Below are mean nearest-neighbour distance, work function and density of states near the Fermi level of 13 films that contain lithium, all computed with PBEsol using the unnamed plane-wave code.

| crystal | crystal structure | film | mean nearest-neighbour distance (Å) | work function (eV) | DOS within 0.2 eV of the Fermi level (states/eV per atom) |
|---|---|---|---|---|---|
| LiC6(10-10) | P6/mmm | 3.7 Å | 1.465 | 6.263 | 0.183 |
| LiAuAsCl(010) | Pmmn | 11.9 Å | 2.456 | 4.835 | 0.231 |
| Li3ZnGa2(010) | – | 9 Å, Zn at the surface | 2.624 | 4.244 | 0.427 |
| LiIn2Ru(110) | Heusler | 4.5 Å | 2.711 | 3.968 | 0.615 |
| Li4InAg2Bi(11-20) | R3m | 9.3 Å | 2.740 | 3.919 | 0.361 |
| Li4Cd2AgHg(110) | – | 9 Å, Hg at the surface | 2.780 | 3.898 | 0.421 |
| Li2CdAg(110) | – | 9 Å, Ag at the surface | 2.742 | 3.834 | 0.533 |
| LiZn2Ru(100) | – | 7 Å, Li at the surface | 2.524 | 3.550 | 0.623 |
| Li2Ga(010) | Cmcm | 4.7 Å | 2.647 | 3.291 | 0.514 |
| Li5Sc2(110) | – | 11 Å, Sc at the surface | 3.023 | 3.131 | 1.204 |
| CaLi2(10-10) | P6_3/mmc | 15.9 Å | 3.189 | 2.890 | 0.740 |
| BaCaLi4(10-10) | – | 11 Å, Ba at the surface | 3.139 | 2.292 | 0.838 |
| Li2AuP(0001) | P6_3/mmc | 15.5 Å | 2.499 | 1.901 | 0.077 |

With 3.189 Å, CaLi2(10-10) tops the table in mean nearest-neighbour distance. At the bottom is LiC6(10-10), with 1.465 Å. Crystals whose mean nearest-neighbour distance is larger tend to have a higher density of states near the Fermi level as well. Compared with LiZn2Ru(100), Li4Cd2AgHg(110) has a larger mean nearest-neighbour distance (2.780 Å, 2.524 Å) and still a lower density of states near the Fermi level (0.421 states/eV per atom, 0.623 states/eV per atom). The mean nearest-neighbour distance of LiZn2Ru(100) (2.524 Å) is close to that of Li2AuP(0001) (2.499 Å), while the densities of states near the Fermi level differ clearly (0.623 states/eV per atom and 0.077 states/eV per atom).